# Gap between filled and empty levels and defect formation energy of point defects in crystals that contain molybdenum

For each of 14 point defects in crystals that contain molybdenum, the table gives the gap between filled and empty levels and defect formation energy as calculated with rev-vdW-DF2 in Quantum ESPRESSO 7.5.

<table>
<tr><th>crystal</th><th>crystal structure</th><th>defect</th><th>gap between filled and empty levels (eV)</th><th>defect formation energy (eV)</th></tr>
<tr><td>WMo3Te4Se4</td><td>Pm</td><td>Te vacancy (site 3 of 4), cell of 23 atoms</td><td>0.17</td><td>2.4</td></tr>
<tr><td>WMoSe2S2</td><td>P-6m2</td><td>Se-on-Mo antisite, cell of 24 atoms</td><td>0.00</td><td>5.4</td></tr>
<tr><td>Mo4Te5SeS2</td><td>Pm</td><td>Te vacancy (site 5 of 5), cell of 23 atoms</td><td>0.05</td><td>2.6</td></tr>
<tr><td>W2Mo2Te5S3</td><td>Pm</td><td>Te-on-W antisite (next to 6 Te), cell of 24 atoms</td><td>0.00</td><td>3.0</td></tr>
<tr><td>WMoTeSe3</td><td>P3m1</td><td>Se-on-W antisite, cell of 24 atoms</td><td>0.00</td><td>3.6</td></tr>
<tr><td>Mo4Se5S3</td><td>P3m1</td><td>S vacancy (site 1 of 3), cell of 35 atoms</td><td>0.07</td><td>3.4</td></tr>
<tr><td>MoSe2</td><td>P6_3/mmc</td><td>Se vacancy, +3.6% biaxial strain in the (0001) plane, cell of 23 atoms</td><td>0.04</td><td>2.4</td></tr>
<tr><td>W3MoTe8</td><td>Pmm2</td><td>Mo-on-W antisite (site 2 of 3), cell of 24 atoms</td><td>0.73</td><td>−0.6</td></tr>
<tr><td>WMoO6</td><td>Amm2</td><td>W-on-Mo antisite, cell of 32 atoms</td><td>0.32</td><td>−0.6</td></tr>
<tr><td>W3MoTe3Se5</td><td>P3m1</td><td>Te-on-W antisite (site 2 of 3), cell of 36 atoms</td><td>0.00</td><td>3.1</td></tr>
<tr><td>WMoTe4</td><td>P-6m2</td><td>Te interstitial, −1.5% biaxial strain in the (0001) plane, cell of 25 atoms</td><td>0.00</td><td>4.2</td></tr>
<tr><td>WMoTe2S2</td><td>P-6m2</td><td>Te-on-S antisite, cell of 24 atoms</td><td>0.19</td><td>1.2</td></tr>
<tr><td>Mo2TeSe2S</td><td>P3m1</td><td>Te-on-Se antisite (site 1 of 2), cell of 24 atoms</td><td>0.41</td><td>0.8</td></tr>
<tr><td>Mo2Te3S</td><td>P3m1</td><td>S-on-Mo antisite (next to 6 Te), cell of 24 atoms</td><td>0.00</td><td>2.2</td></tr>
</table>

On the whole, the gap between filled and empty levels falls as the defect formation energy rises. For the S vacancy in Mo4Se5S3 and the S-on-Mo antisite in Mo2Te3S the order is different: the S vacancy in Mo4Se5S3 has the higher defect formation energy (3.4 eV versus 2.2 eV), while its gap between filled and empty levels (0.07 eV) is larger than that of the S-on-Mo antisite in Mo2Te3S (0.00 eV).

The pure elements serve as the reservoir for exchanged atoms, and all defects are neutral.